This table contains 11 crystals that contain indium. Their band gap and transverse speed of sound were computed with PBEsol+D3(BJ) in SIESTA. No calculation is involved in the mean atomic mass, which is given by the formula of each crystal.

```
crystal,band gap (eV),transverse speed of sound (km/s),mean atomic mass (u)
AlInO3 (R3c),2.3,4.117,38.0
AlInP2 (P3m1),1.4,3.126,50.9
In2O3 (R-3c),1.0,2.908,55.5
MgZnIn4S8 (F-43m),1.5,2.367,57.5
AlIn5P6 (P3m1),1.1,2.704,65.6
GaInAsP (Pmm2),0.4,2.704,72.6
AlInAs2 (P3m1),0.7,2.552,72.9
In2AsP (P-4m2),0.2,2.357,83.9
InAs (Pa-3),0.0,2.050,94.9
InAs (zinc blende),0.0,2.159,94.9
InSb (zinc blende),0.0,1.925,118.3
```

Crystals with a higher transverse speed of sound tend to have a lower mean atomic mass. One departure is seen for GaInAsP, whose transverse speed of sound of 2.704 km/s is higher than the 2.367 km/s of MgZnIn4S8, while its mean atomic mass of 72.6 u is higher than the 57.5 u of MgZnIn4S8.